## Table of elastic constant C13 and formation energy for crystals that contain selenium

Below are elastic constant C13 and formation energy for 12 crystals that contain selenium. Every value comes from PET-OMat-S calculations done in UPET.

```
crystal	C13 (GPa)	formation energy (eV/atom)
Cd4TeSeS2 (P3m1)	31.0	-0.5655
ZnCd5SeS5 (P31m)	36.3	-0.6597
LiGaSe2 (I-42d)	29.4	-0.9162
Sc2Ni2SnSe (R3m)	55.5	-0.7885
Cs6ZnSe4 (P6_3mc)	10.6	-1.0628
K4SrSe2I2 (P4/mmm)	8.0	-1.3194
ZnSe (wurtzite)	30.2	-0.7095
CdNiSe2 (R3m)	44.0	-0.2689
NaAsSe2 (R-3m)	22.8	-0.5083
FeCo3Se8 (R-3)	69.2	-0.2972
MgCd7Se8 (P3m1)	30.8	-0.7022
Sr3Te2Se (P-6m2)	18.9	-1.7760
```

CdNiSe2 has the highest formation energy of the set, -0.2689 eV/atom, while the lowest formation energy is that of Sr3Te2Se, -1.7760 eV/atom. Sorting by formation energy roughly sorts by elastic constant C13 as well, with a higher formation energy usually meaning a higher elastic constant C13. An exception is NaAsSe2 against Sc2Ni2SnSe. Its formation energy is higher (-0.5083 eV/atom against -0.7885 eV/atom), yet its elastic constant C13 is lower (22.8 GPa against 55.5 GPa). Averaged over the 4 crystals that contain cadmium, the formation energy is -0.5491 eV/atom. The remaining crystals average -0.9222 eV/atom.